Using VASP 6.6.1, the volume per atom and density were calculated at the PBE level for 14 crystals of space group Cmmm, and the values are summarised in the following table. It should be borne in mind that the mean atomic mass is determined by the formula and not by the calculations.

| crystal | volume per atom (Å³) | mean atomic mass (u) | density (g/cm³) |
|---|---|---|---|
| VWSi4 | 13.3 | 58 | 7.222 |
| MoPbO4 | 15.0 | 61 | 6.793 |
| BiSbTe2O2 | 24.5 | 103 | 6.983 |
| Y3InN4 | 14.4 | 55 | 6.324 |
| Zr2ZnInPd | 19.6 | 94 | 7.961 |
| TaMo5 | 16.2 | 110 | 11.316 |
| ScTaN2O | 16.6 | 54 | 5.405 |
| Zr2HfSiO8 | 11.6 | 43 | 6.147 |
| Ca3ZrSn2O9 | 13.7 | 40 | 4.774 |
| PbC3O8 | 10.3 | 31 | 4.980 |
| Sc4AlInN6 | 11.4 | 34 | 4.935 |
| CoCu | 11.6 | 61 | 8.797 |
| TaNbW12 | 16.4 | 177 | 17.924 |
| Zr3HfN4 | 12.0 | 64 | 8.773 |

In general, the volume per atom tends to be larger where the mean atomic mass is higher. Zr3HfN4 and ScTaN2O depart from this pattern: with 64 u against 54 u, Zr3HfN4 has the higher mean atomic mass, yet its volume per atom of 12.0 Å³ is smaller than the 16.6 Å³ found for ScTaN2O.

A further exception is CoCu: its mean atomic mass of 61 u is higher than that of Ca3ZrSn2O9 (40 u), yet its volume per atom, 11.6 Å³, is smaller than the 13.7 Å³ found for Ca3ZrSn2O9. At 24.5 Å³, the volume per atom of BiSbTe2O2 is the largest in the set. The smallest value, 10.3 Å³, belongs to PbC3O8.